# Calculated formation energy and mean nearest-neighbour distance for a set of crystals that contain antimony

For 16 crystals that contain antimony, the formation energy and mean nearest-neighbour distance given here were obtained from calculations with PBE, performed in VASP. The mean atomic mass given in the table is not a result of the calculations. It follows directly from the chemical formula.

| crystal | formation energy (eV/atom) | mean nearest-neighbour distance (Å) | mean atomic mass (u) |
|---|---|---|---|
| Mn2BiSbO6 (Cm) | −1.43 | 2.0008 | 53.66 |
| Na4NbSbAs4 (I222) | −0.35 | 2.7151 | 60.63 |
| Al2Ga2SbAs2P (Cm) | −0.33 | 2.4625 | 62.00 |
| Ba2TaSbO6 (Fm-3m) | −2.53 | 2.2392 | 67.34 |
| AlGa3SbAs2P (Pm) | −0.31 | 2.4655 | 67.34 |
| Ga2SbP (F-43m) | −0.21 | 2.4819 | 73.05 |
| MnCu3Sb2 (P4mm) | 0.06 | 2.6535 | 81.52 |
| ZnNi2PdSb4 (P2/m) | −0.24 | 2.6378 | 97.03 |
| CoNiSb6 (C2/m) | −0.16 | 2.5497 | 106.02 |
| In6Sb5N (P-4m2) | 0.07 | 2.7260 | 109.31 |
| GaSb3Te5Se (Pm) | −0.16 | 2.8826 | 115.20 |
| TiPbSb2 (R3m) | 0.13 | 2.7510 | 124.65 |
| BaSb2 (P2_1/m) | −0.72 | 3.1528 | 126.95 |
| InAuSb2 (R3m) | 0.04 | 2.7459 | 138.83 |
| In7Au4Sb (R3m) | −0.21 | 2.8927 | 142.78 |
| BiSb (R3m) | −0.01 | 3.0305 | 165.37 |

Of all the entries, BaSb2 shows the largest mean nearest-neighbour distance (3.1528 Å), while Mn2BiSbO6 shows the smallest mean nearest-neighbour distance (2.0008 Å). As a rule, though with some deviations, the crystals whose mean nearest-neighbour distance is larger are also those whose mean atomic mass is higher. A counterexample is provided by Na4NbSbAs4 and Ga2SbP. With a mean nearest-neighbour distance of 2.7151 Å, Na4NbSbAs4 exceeds the 2.4819 Å of Ga2SbP in this respect, yet its mean atomic mass is lower: 60.63 u, as opposed to 73.05 u for Ga2SbP. For Na4NbSbAs4 the mean nearest-neighbour distance is 2.7151 Å and for TiPbSb2 it is 2.7510 Å, almost the same value, while the mean atomic mass amounts to 60.63 u for the former and 124.65 u for the latter.